Below are the electron affinity, ionisation energy and minimum direct gap for 9 films with (11-20) faces. All values are my own calculations, done with PBE in VASP.

```
crystal,crystal structure,film,electron affinity (eV),ionisation energy (eV),minimum direct gap (eV)
LiHF2(11-20),R-3m,6.1 Å,1.357,8.9,7.54
BaGeF6(11-20),R-3m,3.7 Å,2.906,8.7,5.90
ScAlO3(11-20),R-3,5.1 Å,3.039,6.3,3.37
Al2AsP(11-20),P3m1,11.9 Å,3.870,5.5,1.69
Cd3Hg3Te2Se4(11-20),–,"7 Å, Se at the surface",4.688,5.5,0.77
SiGe(11-20),P3m1,"4.0 Å, H-capped",2.971,5.0,2.07
Ge(11-20),P6_3/mmc,"6.1 Å, H-capped",3.090,5.0,2.13
Si(11-20),R-3,"7.1 Å, H-capped",3.485,4.9,1.62
YScInN3(11-20),P3m1,6.7 Å,2.893,3.8,0.90
```

On the whole, the ionisation energy is higher where the minimum direct gap is larger. I note SiGe(11-20) against Cd3Hg3Te2Se4(11-20) as an exception: the minimum direct gap is 2.07 eV vs. 0.77 eV, so the minimum direct gap of SiGe(11-20) is larger, while its ionisation energy, 5.0 eV, is lower than the 5.5 eV I get for Cd3Hg3Te2Se4(11-20). I see the same break in the pattern for Ge(11-20) compared with Al2AsP(11-20). Ge(11-20) has a larger minimum direct gap, 2.13 eV to 1.69 eV, while its ionisation energy (5.0 eV) is lower than that of Al2AsP(11-20) (5.5 eV). LiHF2(11-20) has the largest minimum direct gap in the table, 7.54 eV, and Cd3Hg3Te2Se4(11-20) has the smallest minimum direct gap, 0.77 eV.